For 9 hydrogen interstitials, the following table gives the maximum shift of a host atom and density of states near the Fermi level. These values come from calculations with r2SCAN, carried out in VASP 6.6.1.

```
crystal	crystal structure	defect	max. shift of a host atom (Å)	DOS within 0.4 eV of the Fermi level (states/eV per atom)
Cr	bcc	H interstitial, cell of 33 atoms	0.090	0.71
Y5Pb3	P6_3/mcm	H interstitial, cell of 33 atoms	0.028	0.58
AgO	P4_2/mmc	H interstitial, cell of 33 atoms	0.077	0.47
AlIr	R-3m	H interstitial, cell of 33 atoms	0.060	0.47
IrO2	rutile	H interstitial, cell of 25 atoms	0.290	0.44
LuAl2	cubic Laves	H interstitial, cell of 25 atoms	0.073	0.42
Ir2RuWO8	Cmm2	H interstitial, cell of 25 atoms	0.319	0.40
TaWMoSi6	Cm	H interstitial, cell of 28 atoms	0.121	0.18
Si11C	Pm	H interstitial, cell of 25 atoms	0.868	0.10
```

The maximum shift of a host atom ranges from 0.028 Å for the H interstitial in Y5Pb3 up to 0.868 Å for the H interstitial in Si11C, so these two crystals mark the smallest and the largest maximum shift of a host atom in the table. The table suggests that the density of states near the Fermi level runs against the maximum shift of a host atom, so that a larger maximum shift of a host atom generally goes along with a lower density of states near the Fermi level. Compare the H interstitial in Cr with the H interstitial in AlIr: the H interstitial in Cr has the larger maximum shift of a host atom, 0.090 Å against 0.060 Å, while its density of states near the Fermi level of 0.71 states/eV per atom is higher than the 0.47 states/eV per atom of the H interstitial in AlIr.